Computed values for films with (11-20) faces that contain sulfur: minimum direct gap and electron affinity

The table below gives the minimum direct gap and electron affinity of 8 films with (11-20) faces that contain sulfur, calculated with PBE+D3(BJ) in CP2K 2026.2. The geometries were taken from an earlier relaxation with PBEsol.

| crystal | crystal structure | film | minimum direct gap (eV) | electron affinity (eV) |
|---|---|---|---|---|
| Cd2HgSeS2(11-20) | P3m1 | 6.3 Å | 1.422 | 4.2 |
| Hg2SeS(11-20) | P3m1 | 8.5 Å | 0.924 | 4.6 |
| CdZnS2(11-20) | R3m | 5.9 Å | 2.091 | 3.8 |
| Zn3HgS4(11-20) | P3m1 | 7.7 Å | 1.931 | 4.0 |
| ZnS(11-20) | wurtzite | 7.6 Å | 2.795 | 3.4 |
| Zn3TeSeS(11-20) | P3m1 | 4.0 Å | 2.768 | 2.9 |
| Zn2SeS(11-20) | R3m | 5.8 Å | 2.254 | 3.6 |
| ZnSiCS(11-20) | R3m | 6.6 Å | 1.366 | 3.8 |

The minimum direct gaps and electron affinities broadly run in opposite directions: crystals with a larger minimum direct gap mostly show a smaller electron affinity. The tendency does not hold for Zn3HgS4(11-20) and ZnSiCS(11-20). Here the crystal with the larger minimum direct gap, Zn3HgS4(11-20) (1.931 eV against 1.366 eV), has the larger electron affinity (4.0 eV against 3.8 eV). Of the crystals listed, 3 contain mercury. Their mean minimum direct gap is 1.426 eV, compared with 2.255 eV for the others.